## Computed mean nearest-neighbour distance and minimum direct gap for a set of crystals that contain silicon

The table lists the mean nearest-neighbour distance and minimum direct gap of 13 crystals that contain silicon, calculated with LDA in VASP.

```
crystal,structure,mean nearest-neighbour distance (Å),minimum direct gap (eV)
ZnCu2SiTe4,I-42m,2.53,0.3
SiGe2,P-3m1,2.40,0.4
Si5Ge3,P3m1,2.36,0.5
Si7Ge,Pm,2.34,0.3
ZnCu2SiSe4,I-4,2.33,0.7
ZrHf2SiO8,Pmm2,1.97,1.9
Zr3SiO8,Pmm2,1.92,3.0
SiGe3O8,Immm,1.82,2.6
ZrSi2N4,I-42d,1.78,3.3
Ge2SiN4,Pm,1.77,3.1
SnSiO4,Ima2,1.71,2.5
SiGeN2O,Cc,1.69,4.0
TiSiO4,P321,1.69,3.6
```

Crystals with a larger minimum direct gap tend to have a smaller mean nearest-neighbour distance. Counter to this, Zr3SiO8 combines a larger minimum direct gap than SnSiO4 (3.0 eV against 2.5 eV) with a larger mean nearest-neighbour distance (1.92 Å against 1.71 Å).